### Crystals that contain tin, elastic constant C13, longitudinal speed of sound and shear modulus from calculation

For 16 crystals that contain tin, elastic constant C13, longitudinal speed of sound and shear modulus were computed at the SevenNet-0 level using SevenNet and are summarized in the table.

| crystal | structure | C13 (GPa) | longitudinal speed of sound (km/s) | shear modulus (GPa) |
|---|---|---|---|---|
| ZrSn3TeS7 | R3m | 17.25 | 3.292 | 14 |
| MoSn3TeS7 | R3m | 19.38 | 3.256 | 13 |
| VSn3TeS7 | R3m | 21.10 | 3.407 | 14 |
| Sn2PbTe2Se | P3m1 | 31.44 | 2.887 | 13 |
| CaAl2SnO6 | R-3 | 43.97 | 6.914 | 59 |
| Sn2SeS | R-3m | 44.14 | 3.744 | 19 |
| CdSnS3 | R32 | 46.21 | 4.253 | 14 |
| CaSnO3 | R-3 | 74.00 | 6.211 | 52 |
| Sr2NbSnO6 | P4/mmm | 76.53 | 6.375 | 70 |
| SrCaSn2O6 | P4/mmm | 77.00 | 6.649 | 79 |
| SrSn2PbO6 | P4/mmm | 81.43 | 5.779 | 79 |
| HfSnS4 | R-3m | 81.94 | 4.512 | 19 |
| Co3Sn2Te2 | R-3m | 96.44 | 4.457 | 39 |
| Zr2SnC | P6_3/mmc | 103.37 | 5.063 | 44 |
| SiGeSn2O8 | I-4m2 | 129.78 | 7.159 | 78 |
| HfSi2SnO8 | I-4m2 | 142.23 | 7.338 | 91 |

The 7 crystals that contain oxygen have a mean shear modulus of 73 GPa, against 21 GPa for the remainder. Crystals with a higher longitudinal speed of sound tend to have a higher shear modulus. CaAl2SnO6 deviates from this trend: its longitudinal speed of sound (6.914 km/s) exceeds that of SrSn2PbO6 (5.779 km/s), yet its shear modulus (59 GPa) is lower than that of SrSn2PbO6 (79 GPa).